The table below lists the ionisation energy, electron affinity and band gap of 16 films with (100) faces, all calculated with HSE06@PBE in GPAW. Prior to the calculations reported here, each structure was relaxed with PBEsol.

| crystal | crystal structure | film | ionisation energy (eV) | electron affinity (eV) | band gap (eV) |
|---|---|---|---|---|---|
| Sn2SeS(100) | Pmn2_1 | 4.1 Å | 5.211 | 3.81 | 1.4 |
| MgSiO3(100) | C2/m | 15.5 Å | 7.933 | 2.83 | 5.1 |
| AlGaInSb3(100) | Imm2 | 8.9 Å | 4.868 | 3.70 | 1.2 |
| AlGa2AsP2(100) | I-4m2 | 3.9 Å | 5.893 | 3.40 | 2.5 |
| GaInN2(100) | Pmn2_1 | 6.7 Å | 6.277 | 4.36 | 1.9 |
| PbClF(100) | P4/nmm | 8.1 Å | 7.490 | 2.58 | 4.9 |
| PdF4(100) | I4_1md | 6.6 Å | 10.267 | 8.94 | 1.3 |
| CdHgS2(100) | Pmn2_1 | 8.3 Å | 6.521 | 4.28 | 2.2 |
| SiO2(100) | P4_12_12 | 5.0 Å | 9.915 | 2.29 | 7.6 |
| NaLaCd4P4(100) | P2/m | 14.0 Å | 4.583 | 2.95 | 1.6 |
| NaLiGa2Te4(100) | I-4 | 16.9 Å | 5.809 | 3.54 | 2.3 |
| MgZn2S3(100) | I-4m2 | 3.8 Å | 7.110 | 3.00 | 4.1 |
| Pb2SeS(100) | P4/nmm | 4.3 Å | 5.256 | 3.01 | 2.2 |
| Al2GaAs3(100) | I-4m2 | 6.0 Å | 5.635 | 4.77 | 0.9 |
| MgF2(100) | rutile | 11.6 Å | 11.359 | 2.60 | 8.8 |
| SiGe(100) | Imm2 | 3.9 Å, H-capped | 5.413 | 2.55 | 2.9 |

Crystals whose band gap is larger mostly turn out to have a smaller electron affinity. NaLiGa2Te4(100) and NaLaCd4P4(100) are a case where the tendency fails, since NaLiGa2Te4(100) has the larger band gap (2.3 eV compared with 1.6 eV) but an electron affinity that is larger (3.54 eV compared with 2.95 eV).